We calculated volume per atom and product of resistivity and mean free path for 6 crystals of space group Cmmm that contain indium. The method was r2SCAN, and the program was the unnamed code.

```json
[
  {"crystal": "MgIn2", "volume per atom (Å³)": 24.24, "resistivity × mean free path (×10⁻¹⁶ Ω m²)": 8.33},
  {"crystal": "In3Ni2Ag", "volume per atom (Å³)": 18.73, "resistivity × mean free path (×10⁻¹⁶ Ω m²)": 11.65},
  {"crystal": "In3Ni2Au", "volume per atom (Å³)": 18.70, "resistivity × mean free path (×10⁻¹⁶ Ω m²)": 12.27},
  {"crystal": "In3Ni2Cu", "volume per atom (Å³)": 17.39, "resistivity × mean free path (×10⁻¹⁶ Ω m²)": 11.93},
  {"crystal": "In3CoNi2", "volume per atom (Å³)": 16.96, "resistivity × mean free path (×10⁻¹⁶ Ω m²)": 13.02},
  {"crystal": "V5In", "volume per atom (Å³)": 14.48, "resistivity × mean free path (×10⁻¹⁶ Ω m²)": 14.50}
]
```

Where the volume per atom is larger, the product of resistivity and mean free path is usually smaller. One exception involves In3Ni2Au and In3Ni2Cu. Of the two, In3Ni2Au has the larger volume per atom, 18.70 Å³ to 17.39 Å³. Its product of resistivity and mean free path, at 12.27 ×10⁻¹⁶ Ω m², is larger than the 11.93 ×10⁻¹⁶ Ω m² of In3Ni2Cu. Along In3Ni2Cu 17.39 Å³, In3Ni2Ag 18.73 Å³, In3Ni2Au 18.70 Å³, only one element changes, going down its group. The volume per atom rises at some steps and falls at others. The largest volume per atom belongs to MgIn2. The smallest belongs to V5In.